# Volume per atom and density for a set of crystals that contain ruthenium

For 11 crystals that contain ruthenium, volume per atom and density were computed at the AM05 level using SIESTA and are summarized in the table. Unlike the other columns, the mean atomic mass follows from the chemical formula rather than from calculation. The synthesisability of these crystals is outside the scope of such calculations. Some have not been prepared and are known only theoretically.

| crystal | mean atomic mass (u) | volume per atom (Å³) | density (g/cm³) |
|---|---|---|---|
| RuSe2 (Pa-3) | 86 | 17.6 | 8.13 |
| ZrRu2 (P6_3/mmc) | 98 | 16.0 | 10.12 |
| TaVRuW (F-43m) | 129 | 14.8 | 14.49 |
| Pt4RuMoSi6 (Pm) | 95 | 14.4 | 11.03 |
| Ru5Mo3 (R32) | 99 | 14.4 | 11.47 |
| AlRu2W (Heusler) | 103 | 14.0 | 12.23 |
| Ru2Mo (C2/m) | 99 | 14.0 | 11.81 |
| Ru3Mo (Cu3Au type) | 100 | 13.8 | 12.00 |
| Lu2CoRu5B4 (Cmmm) | 80 | 12.3 | 10.75 |
| TiRuWMoO8 (Pm) | 46 | 10.8 | 7.15 |
| RuB2 (Pmmn) | 41 | 8.8 | 7.70 |

In most cases the mean atomic mass is higher where the density is higher. Compared with ZrRu2, Pt4RuMoSi6 has a higher density (11.03 g/cm³ against 10.12 g/cm³), while its mean atomic mass is lower (95 u against 98 u). Although its atoms are heavier, ZrRu2 is less dense than Pt4RuMoSi6 because each atom takes up more room (16.0 Å³ against 14.4 Å³). Density being the mean atomic mass over the volume per atom, the volume difference outweighs the mass difference. Among the listed crystals, density is highest for TaVRuW (14.49 g/cm³) and lowest for TiRuWMoO8 (7.15 g/cm³).